### Point defects in crystals that contain zirconium: calculated maximum gap near the Fermi level and maximum atomic spin moment

The table gives the maximum gap near the Fermi level and maximum atomic spin moment of 9 point defects in crystals that contain zirconium, all of which I computed at the LDA level using VASP. All structures were relaxed with PBEsol prior to the calculations reported here.

| crystal | crystal structure | defect | max. gap near the Fermi level (eV) | max. spin moment of an atom (μB) |
|---|---|---|---|---|
| ZrGePb2O6 | I4mm | 8.33% N | 1.6 | 0.5 |
| ZrHfSiGeO8 | I-4 | Ta-doped, cell of 48 atoms | 3.8 | 0.6 |
| ZrSi3Ge2N8 | Pm | N vacancy (site 1 of 8), cell of 41 atoms | 1.0 | 0.2 |
| ZrHfN2Cl2 | – | Hf vacancy, sheet, cell of 23 atoms | 1.9 | 0.3 |
| Zr3GeO8 | I-42m | Nb-doped, cell of 24 atoms | 3.1 | 0.8 |
| Ba2ZrTiO6 | P4mm | As-doped, cell of 40 atoms | 0.8 | 0.3 |
| ZrO2 | Ccce | Bi-doped, +2% biaxial strain in the (110) plane, cell of 24 atoms | 3.0 | 0.2 |
| ZrHfSi2O8 | I-4m2 | Si vacancy (site 1 of 2), cell of 35 atoms | 3.8 | 0.7 |
| ZrHf3O8 | P-4m2 | Hf vacancy (site 2 of 2), cell of 47 atoms | 3.6 | 0.5 |

The 4 crystals that contain hafnium have a mean maximum gap near the Fermi level of 3.3 eV, against 1.9 eV for the rest. Crystals with a larger maximum atomic spin moment tend to have a larger maximum gap near the Fermi level as well. An exception: ZrGePb2O6 with 8.33% N has a larger maximum atomic spin moment than Bi-doped ZrO2 (0.5 μB against 0.2 μB), yet its maximum gap near the Fermi level of 1.6 eV is smaller than the 3.0 eV of Bi-doped ZrO2.